**Crystals of space group P4/mmm that contain nitrogen: calculated lattice parameter a, density of states near the Fermi level and Fermi velocity**

The table lists the lattice parameter a, density of states near the Fermi level and Fermi velocity of 17 crystals of space group P4/mmm that contain nitrogen, calculated with LDA in Quantum ESPRESSO 7.5. Unlike the other columns, the mean atomic mass is derived from the formula rather than calculated.

```
crystal  mean atomic mass (u)  a (Å)  DOS within 0.2 eV of the Fermi level (states/eV per atom)  mean Fermi velocity (×10⁵ m/s)
TiSiCN                   25.5  2.956                                                        0.3                           6.772
TiVCN                    31.2  2.943                                                        0.5                           5.033
TiCrCN                   31.5  2.944                                                        0.8                           3.045
V2CN                     32.0  2.873                                                        0.6                           4.785
TiNbCN                   41.7  3.057                                                        0.4                           7.387
ZrTiN2                   41.8  3.100                                                        0.4                           7.470
TiNbN2                   42.2  3.027                                                        0.5                           8.129
TiMoCN                   42.5  3.009                                                        0.5                           6.294
TiMoN2                   43.0  2.980                                                        0.5                           5.672
VMoN2                    43.7  2.954                                                        0.8                           4.033
TiRuCN                   43.7  3.033                                                        0.8                           3.352
ZrMoN2                   53.8  3.104                                                        0.6                           5.187
RuMoN2                   56.3  3.015                                                        0.8                           3.447
HfTiCN                   63.1  3.089                                                        0.3                           6.958
HfTiN2                   63.6  3.063                                                        0.4                           7.873
TiTaCN                   63.7  3.039                                                        0.3                           8.161
HfNbCN                   74.4  3.137                                                        0.3                           8.126
```

Where the lattice parameter a is larger, the mean atomic mass is usually higher too. ZrTiN2 departs from this trend. Its lattice parameter a is larger than that of RuMoN2 (3.100 Å against 3.015 Å), yet its mean atomic mass is lower (41.8 u against 56.3 u). Along the series TiVCN 2.943 Å, TiNbCN 3.057 Å, TiTaCN 3.039 Å, the lattice parameter a changes direction as the element moves down its group.